The table lists the maximum gap near the Fermi level and maximum atomic spin moment of 10 point defects in crystals that contain nitrogen, which we calculate with rSCAN in VASP. A relaxation with PBE precedes these calculations and fixes the structures.

```json
[
  {"crystal": "NaCNO", "crystal structure": "R3m", "defect": "N vacancy, cell of 31 atoms", "max. gap near the Fermi level (eV)": 4.395, "max. spin moment of an atom (μB)": 0.33},
  {"crystal": "MgSiN2", "crystal structure": "Pna2_1", "defect": "25% B", "max. gap near the Fermi level (eV)": 4.169, "max. spin moment of an atom (μB)": 0.21},
  {"crystal": "MgGeN2", "crystal structure": "R-3m", "defect": "Mg vacancy, cell of 27 atoms", "max. gap near the Fermi level (eV)": 2.757, "max. spin moment of an atom (μB)": 0.16},
  {"crystal": "Si3N4", "crystal structure": "P6_3/m", "defect": "C-doped, cell of 28 atoms", "max. gap near the Fermi level (eV)": 2.490, "max. spin moment of an atom (μB)": 0.39},
  {"crystal": "Si2GeN4", "crystal structure": "I-42d", "defect": "25% In", "max. gap near the Fermi level (eV)": 2.094, "max. spin moment of an atom (μB)": 0.20},
  {"crystal": "Si3Ge3N8", "crystal structure": "P-6", "defect": "Si vacancy, cell of 27 atoms", "max. gap near the Fermi level (eV)": 2.013, "max. spin moment of an atom (μB)": 0.73},
  {"crystal": "YN", "crystal structure": "zinc blende", "defect": "Y vacancy, cell of 31 atoms", "max. gap near the Fermi level (eV)": 1.770, "max. spin moment of an atom (μB)": 0.42},
  {"crystal": "Ge3N4", "crystal structure": "I-43d", "defect": "F interstitial, cell of 29 atoms", "max. gap near the Fermi level (eV)": 1.662, "max. spin moment of an atom (μB)": 0.10},
  {"crystal": "Si5GeN8", "crystal structure": "R-3m", "defect": "12.5% C", "max. gap near the Fermi level (eV)": 1.145, "max. spin moment of an atom (μB)": 0.34},
  {"crystal": "Ga2InN3", "crystal structure": "P-3m1", "defect": "Cd-doped, cell of 24 atoms", "max. gap near the Fermi level (eV)": 0.465, "max. spin moment of an atom (μB)": 0.09}
]
```

We find no clear link between the maximum atomic spin moment and the maximum gap near the Fermi level in this set. At 0.73 μB, the maximum atomic spin moment of the Si vacancy in Si3Ge3N8 exceeds that of every other crystal here, and at 0.09 μB, the maximum atomic spin moment of Cd-doped Ga2InN3 falls below all the rest.